We ran PBEsol calculations in VASP on 6 point defects in crystals that contain aluminium, and what you see in the table are the resulting maximum atomic spin moment and maximum gap near the Fermi level. Before these calculations, the crystal structures had already been relaxed with PBE.

| crystal | crystal structure | defect | max. spin moment of an atom (μB) | max. gap near the Fermi level (eV) |
|---|---|---|---|---|
| Al5As3P2 | R3m | Al-on-P antisite (site 2 of 2), cell of 70 atoms | 0.2 | 0.46 |
| RbKAl2Ge2O8 | P3 | 12.5% H | 0.3 | 2.06 |
| AlCl3 | – | 25% Ge, sheet | 0.3 | 3.47 |
| LuYAl2O6 | Imm2 | Zr-doped, cell of 40 atoms | 0.6 | 3.86 |
| Al2O3 | R3m | Al vacancy (6-fold site), cell of 34 atoms | 0.4 | 3.91 |
| AlF3 | Cmcm | Al vacancy (site 2 of 2), cell of 23 atoms | 0.5 | 6.65 |

Among these crystals, the Al vacancy in AlF3 has the largest maximum gap near the Fermi level, 6.65 eV, while the Al-on-P antisite in Al5As3P2 has the smallest, 0.46 eV. There's a tendency here. Where the maximum atomic spin moment is larger, the maximum gap near the Fermi level is usually larger as well. Not every crystal fits, though. Zr-doped LuYAl2O6 has a maximum atomic spin moment of 0.6 μB against 0.4 μB for the Al vacancy in Al2O3, but its maximum gap near the Fermi level, at 3.86 eV, is smaller than the 3.91 eV of the Al vacancy in Al2O3.